# Crystals of space group Fm-3m: density of states near the Fermi level and degree of spin polarisation near the Fermi level

We used GPAW 26.7.0 with PBE to calculate the density of states near the Fermi level and degree of spin polarisation near the Fermi level of 9 crystals of space group Fm-3m. The table shows what came out. We did not need any calculation for the mean atomic mass, because it comes straight from the formula.

| crystal | DOS within 0.2 eV of the Fermi level (states/eV per atom) | mean atomic mass (u) | degree of spin polarisation (%) |
|---|---|---|---|
| HfCrF6 | 0.55 | 43 | 100.0 |
| Cs2MoCl6 | 0.76 | 64 | 100.0 |
| ZrFePb2O6 | 0.38 | 66 | 100.0 |
| Ba2CdOsO6 | 0.50 | 67 | 98.3 |
| Sr2ZnReO6 | 0.41 | 52 | 92.4 |
| CrMoSe6 | 1.01 | 78 | 24.1 |
| CrMoS6 | 0.88 | 43 | 21.0 |
| CrMoTe6 | 1.32 | 114 | 15.2 |
| Ti3Ta | 1.98 | 81 | 11.5 |

In general, the degree of spin polarisation near the Fermi level goes down as the density of states near the Fermi level goes up, although not in every case. This does not hold for Cs2MoCl6 and Sr2ZnReO6, though: the density of states near the Fermi level of Cs2MoCl6 is higher (0.76 states/eV per atom compared with 0.41 states/eV per atom), yet its degree of spin polarisation near the Fermi level is higher than that of Sr2ZnReO6 (100.0 % compared with 92.4 %). In CrMoS6 21.0 %, CrMoSe6 24.1 %, CrMoTe6 15.2 %, only one element is replaced, each time by the one below it in the same group, yet the degree of spin polarisation near the Fermi level shows no steady trend.